### Point defects in crystals that contain sodium: outward shift of the neighbours, maximum shift of a host atom and maximum gap near the Fermi level

Calculations with PBE in VASP gave outward shift of the neighbours, maximum shift of a host atom and maximum gap near the Fermi level for 9 point defects in crystals that contain sodium, as tabulated below.

```json
[
  {"crystal": "Na3VH6O7", "crystal structure": "R3", "defect": "O vacancy (4-fold site), cell of 33 atoms", "mean outward shift of neighbours (Å)": 0.26, "max. shift of a host atom (Å)": 0.26, "max. gap near the Fermi level (eV)": 2.957},
  {"crystal": "Na2MgSiO4", "crystal structure": "Pc", "defect": "O vacancy (site 2 of 4), cell of 31 atoms", "mean outward shift of neighbours (Å)": -0.13, "max. shift of a host atom (Å)": 0.14, "max. gap near the Fermi level (eV)": 2.755},
  {"crystal": "NaBiS2", "crystal structure": "R-3m", "defect": "S-on-Bi antisite, cell of 28 atoms", "mean outward shift of neighbours (Å)": 0.00, "max. shift of a host atom (Å)": 0.41, "max. gap near the Fermi level (eV)": 0.775},
  {"crystal": "Na2PtC2", "crystal structure": "P-3m1", "defect": "Na vacancy, cell of 29 atoms", "mean outward shift of neighbours (Å)": 0.10, "max. shift of a host atom (Å)": 0.29, "max. gap near the Fermi level (eV)": 0.431},
  {"crystal": "Na3ZrF8", "crystal structure": "Cmcm", "defect": "Zr-on-Na antisite (site 2 of 2), cell of 24 atoms", "mean outward shift of neighbours (Å)": -0.28, "max. shift of a host atom (Å)": 0.98, "max. gap near the Fermi level (eV)": 3.731},
  {"crystal": "Na3GdBr6", "crystal structure": "R3", "defect": "Na vacancy (site 1 of 3), cell of 29 atoms", "mean outward shift of neighbours (Å)": 0.08, "max. shift of a host atom (Å)": 0.17, "max. gap near the Fermi level (eV)": 2.146},
  {"crystal": "NaS", "crystal structure": "P-62m", "defect": "Na vacancy (site 2 of 2), cell of 35 atoms", "mean outward shift of neighbours (Å)": 0.12, "max. shift of a host atom (Å)": 0.19, "max. gap near the Fermi level (eV)": 0.997},
  {"crystal": "Cs2Na2TeS", "crystal structure": "P4mm", "defect": "Cs vacancy (14-fold site), cell of 23 atoms", "mean outward shift of neighbours (Å)": -0.05, "max. shift of a host atom (Å)": 0.25, "max. gap near the Fermi level (eV)": 2.110},
  {"crystal": "NaLaBiI", "crystal structure": "P4/mmm", "defect": "I-on-Bi antisite, cell of 32 atoms", "mean outward shift of neighbours (Å)": 0.17, "max. shift of a host atom (Å)": 0.20, "max. gap near the Fermi level (eV)": 0.270}
]
```

The largest maximum shift of a host atom in the table belongs to the Zr-on-Na antisite in Na3ZrF8 at 0.98 Å, the smallest to the O vacancy in Na2MgSiO4 at 0.14 Å. Across these crystals, maximum shift of a host atom and outward shift of the neighbours vary without a clear connection.